Point defects in crystals that contain sulfur: distance to the site's neighbours and change in volume per atom

PET-OMat-S calculations in UPET give the distance to the site's neighbours and change in volume per atom of the 10 point defects in crystals that contain sulfur listed here.

```
crystal    crystal structure                                           defect  mean distance to neighbours (Å)  change in volume (%)
ZnS              zinc blende                                         6.25% Co                           2.2923                 -0.59
Be4Se3S                P-43m                       Bi-doped, cell of 32 atoms                           2.4354                  3.58
GaCuS2                    Cm  25% Mg, −1% biaxial strain in the (10-10) plane                           2.4434                  4.26
PbS                rock salt                                          3.7% Ir                           2.4591                 -1.56
AlInS3                   R3c                       Ti-doped, cell of 30 atoms                           2.4855                 -1.32
ZnCd2SeS2               P3m1                       Au-doped, cell of 24 atoms                           2.5859                  0.79
CuInS2              P6_3/mmc                       Ge-doped, cell of 32 atoms                           2.6216                 -0.85
Pb2SeS                  R-3m                                          14.3% P                           2.9339                 -0.52
Ag4SeS                  Amm2                       Bi-doped, cell of 24 atoms                           2.9481                 -0.65
SnPb4S5               I4/mmm                                           25% Bi                           2.9519                 -0.23
```

The change in volume per atom ranges from -1.56 % for PbS with 3.7% Ir to 4.26 % for GaCuS2 with 25% Mg. In this table, distance to the site's neighbours and change in volume per atom show no clear relation. Similar distance to the site's neighbours does not mean similar change in volume per atom: Bi-doped Be4Se3S and PbS with 3.7% Ir have 2.4354 Å and 2.4591 Å, but 3.58 % and -1.56 %.